This table holds elastic constant C44, Poisson's ratio, elastic constant C13 and elastic constant C11 for 15 crystals that contain indium, all calculated in SevenNet 0.13.0 at the SevenNet-0+D3(BJ) level.

| crystal | structure | C44 (GPa) | Poisson's ratio | C13 (GPa) | C11 (GPa) |
|---|---|---|---|---|---|
| In2TeSe | P3m1 | 2.5 | 0.380 | 15 | 52.4 |
| AlIn6Sb7 | R3 | 10.5 | 0.378 | 34 | 60.1 |
| AlGaIn2Sb4 | R3m | 12.3 | 0.372 | 35 | 60.9 |
| AlGa2InSbAs3 | R3m | 14.6 | 0.348 | 39 | 79.3 |
| AlGaIn2Se6 | P-6m2 | 19.2 | 0.445 | 45 | 70.0 |
| AlGaIn2S6 | P-6m2 | 32.0 | 0.390 | 58 | 92.3 |
| InN | wurtzite | 42.0 | 0.326 | 77 | 191.4 |
| ScIn3O6 | P-3m1 | 53.6 | 0.361 | 102 | 236.8 |
| ScAlInN3 | P3m1 | 89.2 | 0.303 | 107 | 305.3 |
| AlIn3O6 | R3 | 62.7 | 0.324 | 109 | 288.7 |
| Y3ScAl4In4N12 | P3m1 | 86.7 | 0.319 | 114 | 267.5 |
| ScIn3O6 | R3 | 57.8 | 0.341 | 115 | 261.0 |
| GaInO3 | R-3 | 58.2 | 0.340 | 119 | 292.9 |
| AlInCdO4 | R3m | 18.8 | 0.404 | 127 | 198.0 |
| AlGaIn2O6 | P-6m2 | 87.9 | 0.327 | 134 | 262.9 |

AlGaIn2Se6 has the highest Poisson's ratio, 0.445. ScAlInN3 has the lowest, 0.303. In most pairs of crystals, the one with the higher Poisson's ratio has the lower elastic constant C44.

Compare AlGaIn2Se6 and AlIn6Sb7: Poisson's ratio is 0.445 and 0.378, elastic constant C44 is 19.2 GPa and 10.5 GPa. So AlGaIn2Se6 has the higher Poisson's ratio but the higher elastic constant C44. InN (0.326) and AlGaIn2O6 (0.327) are close in Poisson's ratio, yet their elastic constant C44 is 42.0 GPa and 87.9 GPa.

These calculations do not show whether every one of these crystals can be made. Some exist only on paper.